Results: elastic constant C44, maximum zone-centre phonon frequency without LO shift and formation energy of crystals of space group I4/mmm that contain selenium

All 7 crystals of space group I4/mmm that contain selenium in the table were calculated in UPET with PET-MAD-S 1.6, and the elastic constant C44, maximum zone-centre phonon frequency without LO shift and formation energy given are the resulting values.

```json
[
  {"crystal": "MgPb2TeSe2", "C44 (GPa)": 5, "max. phonon at Γ, no LO shift (cm⁻¹)": 169.60, "formation energy (eV/atom)": -0.7925},
  {"crystal": "Sr2HfSe4", "C44 (GPa)": 20, "max. phonon at Γ, no LO shift (cm⁻¹)": 241.99, "formation energy (eV/atom)": -1.8796},
  {"crystal": "SnPb2TeSe2", "C44 (GPa)": 2, "max. phonon at Γ, no LO shift (cm⁻¹)": 109.30, "formation energy (eV/atom)": -0.5357},
  {"crystal": "Ba2HfSe4", "C44 (GPa)": 19, "max. phonon at Γ, no LO shift (cm⁻¹)": 219.94, "formation energy (eV/atom)": -2.0558},
  {"crystal": "ThGeSe", "C44 (GPa)": 61, "max. phonon at Γ, no LO shift (cm⁻¹)": 196.26, "formation energy (eV/atom)": -1.5025},
  {"crystal": "SnPb4Se5", "C44 (GPa)": 13, "max. phonon at Γ, no LO shift (cm⁻¹)": 147.09, "formation energy (eV/atom)": -0.6299},
  {"crystal": "ZnPb2TeSe2", "C44 (GPa)": 6, "max. phonon at Γ, no LO shift (cm⁻¹)": 147.01, "formation energy (eV/atom)": -0.4995}
]
```

Crystals with a higher elastic constant C44 mostly show a higher maximum zone-centre phonon frequency without LO shift as well, with some exceptions. This does not hold for ThGeSe and Sr2HfSe4. The elastic constant C44 of ThGeSe is higher (61 GPa against 20 GPa), but its maximum zone-centre phonon frequency without LO shift of 196.26 cm⁻¹ is lower than the 241.99 cm⁻¹ of Sr2HfSe4. Averaged over the 4 entries that contain lead, the elastic constant C44 comes to 6 GPa, against 33 GPa for the remaining crystals.